Effective electron mass and effective hole mass of single layers that contain selenium

For 7 single layers that contain selenium, effective electron mass and effective hole mass were calculated with PBE using GPAW. The results are listed below. The calculations used structures previously relaxed with r2SCAN.

| crystal | electron mass (mₑ) | hole mass (mₑ) |
|---|---|---|
| Sb2TeSe2 | 0.104 | 0.7 |
| Sn2TeSe | 0.120 | 0.1 |
| CdSnSe2 | 0.322 | 0.8 |
| ZrSn2Se5S | 0.522 | 0.3 |
| ZrSn2Se3S3 | 0.536 | 0.3 |
| VReSe4 | 0.604 | 1.5 |
| ZrSn2SeS5 | 0.651 | 0.4 |

Of all entries, VReSe4 shows the largest effective hole mass and Sn2TeSe the smallest: 1.5 mₑ against 0.1 mₑ. The data show no consistent pattern between effective electron mass and effective hole mass. The 3 entries that contain sulfur have an average effective hole mass of 0.3 mₑ, compared with 0.8 mₑ for all other entries.